Crystals of space group Immm: Debye temperature and formation energy

Calculations with PET-OMat-S, performed in UPET 0.3.1, provide the Debye temperature and formation energy of the 9 crystals of space group Immm tabulated below.

| crystal | elastic Debye temperature (K) | formation energy (eV/atom) |
|---|---|---|
| NiCuAu2Sn2 | 195.75 | -0.1233 |
| Hf4TiB5 | 364.03 | -0.3858 |
| TiNbSi2 | 481.79 | -0.4516 |
| Mg3Te2Se | 306.39 | -0.9339 |
| Ni2Mo | 463.01 | -0.0918 |
| TaNbSi2 | 394.36 | -0.2620 |
| TiVSi2 | 407.36 | -0.4212 |
| Co2PtSi6 | 378.16 | -0.4579 |
| TiTaSi2 | 401.31 | -0.3920 |

For the crystals considered here, the Debye temperature and the formation energy vary largely independently of each other. Among the entries, TiNbSi2 has the highest Debye temperature, at 481.79 K, and NiCuAu2Sn2 has the lowest Debye temperature, at 195.75 K.